The table lists the volume per atom and density of 8 crystals with the half-Heusler structure, calculated with SevenNet-0+D3(BJ) in SevenNet. Note on the mass column: these values follow from the formulas and are not calculated results.

| crystal | volume per atom (Å³) | density (g/cm³) | mean atomic mass (u) |
|---|---|---|---|
| RbNaTe | 41.367 | 3.2 | 78.7 |
| ZrNF | 11.710 | 5.9 | 41.4 |
| LaOF | 15.645 | 6.2 | 58.0 |
| ScNiSb | 18.335 | 6.8 | 75.1 |
| TiPdGe | 17.001 | 7.4 | 75.6 |
| LaPtBi | 27.156 | 11.1 | 181.0 |
| NbCoPb | 17.913 | 11.1 | 119.7 |
| GdPtBi | 25.010 | 12.4 | 187.1 |

No crystal in the table has a volume per atom above that of RbNaTe, which is 41.367 Å³, and none has one below that of ZrNF, which is 11.710 Å³. On the whole, the mean atomic mass and the volume per atom rise together: where the mean atomic mass is higher, the volume per atom is mostly larger too. Not every pair follows the tendency. GdPtBi has the higher mean atomic mass (187.1 u, compared with 78.7 u for RbNaTe), yet its volume per atom is smaller (25.010 Å³, compared with 41.367 Å³).